For 11 magnesium-doped crystals we calculated the maximum gap near the Fermi level, distance to the site's neighbours and change in volume per atom with PBE, running VASP, and the results are summarised below.

| crystal | crystal structure | defect | max. gap near the Fermi level (eV) | mean distance to neighbours (Å) | change in volume (%) |
|---|---|---|---|---|---|
| Li2NbCo3O8 | R-3m | Mg-doped, cell of 28 atoms | 0.6 | 2.07 | 2.1 |
| InAlSb2 | R3m | Mg-doped, cell of 28 atoms | 0.3 | 2.79 | −0.6 |
| GaAlP2 | Pmc2_1 | Mg-doped, cell of 32 atoms | 1.5 | 2.50 | 1.0 |
| GaP | zinc blende | Mg-doped, cell of 32 atoms | 1.5 | 2.49 | 1.0 |
| AlInSbAs | R3m | Mg-doped, cell of 28 atoms | 0.2 | 2.68 | −0.9 |
| ScAlSb2 | R3m | Mg-doped, cell of 28 atoms | 0.8 | 2.85 | −0.5 |
| ScAlN2 | P3m1 | Mg-doped, cell of 36 atoms | 3.0 | 2.07 | −0.5 |
| AlGaIn2O6 | R3 | Mg-doped, cell of 40 atoms | 1.9 | 2.11 | 1.4 |
| ScGaN2 | R-3m | Mg-doped, cell of 28 atoms | 1.6 | 2.23 | 0.6 |
| KLi2AgF4 | I-4 | Mg-doped, cell of 32 atoms | 2.4 | 1.96 | 0.9 |
| Al2GaIn2P5 | Cm | Mg-doped, cell of 30 atoms | 1.6 | 2.52 | −0.5 |

In most cases a crystal with a larger distance to the site's neighbours has a smaller maximum gap near the Fermi level. Compare Mg-doped Al2GaIn2P5 and Mg-doped Li2NbCo3O8: 2.52 Å against 2.07 Å for the distance to the site's neighbours, but 1.6 eV against 0.6 eV for the maximum gap near the Fermi level, so the maximum gap near the Fermi level of Mg-doped Al2GaIn2P5 is larger despite its larger distance to the site's neighbours. The mean maximum gap near the Fermi level is 0.4 eV for the 3 crystals that contain antimony and 1.8 eV for the others.